Results for crystals of three elements: density and band gap

For 11 crystals of three elements, we calculated the density and band gap with r2SCAN, using VASP. The results are collected in the table below.

| crystal | structure | density (g/cm³) | band gap (eV) |
|---|---|---|---|
| Cd3Te2S | P31m | 5.45 | 0.81 |
| Ta6WGe7 | C2/m | 12.01 | 0.00 |
| Li2IBr | P4/mmm | 3.84 | 5.24 |
| MgZn4O5 | P6_3mc | 5.12 | 1.55 |
| TiCrN2 | P4/mmm | 5.72 | 0.00 |
| CsBiF4 | R-3m | 5.84 | 5.18 |
| Pb2SeS | P4/nmm | 7.76 | 0.64 |
| GaIn3N4 | R-3m | 8.23 | 0.74 |
| Cd2TeS | P4/mmm | 6.52 | 0.00 |
| TiWC2 | P-6m2 | 8.87 | 0.00 |
| MnW3B8 | Pm | 10.66 | 0.00 |

- Splitting the table, we find a mean band gap of 0.00 eV for the 3 crystals that contain tungsten and of 1.77 eV for all others.
- On the whole, the band gap falls as the density rises.
- The trend does not hold for GaIn3N4 and TiCrN2. Although the density of GaIn3N4 is higher (8.23 g/cm³ versus 5.72 g/cm³), its band gap (0.74 eV) is larger than that of TiCrN2 (0.00 eV).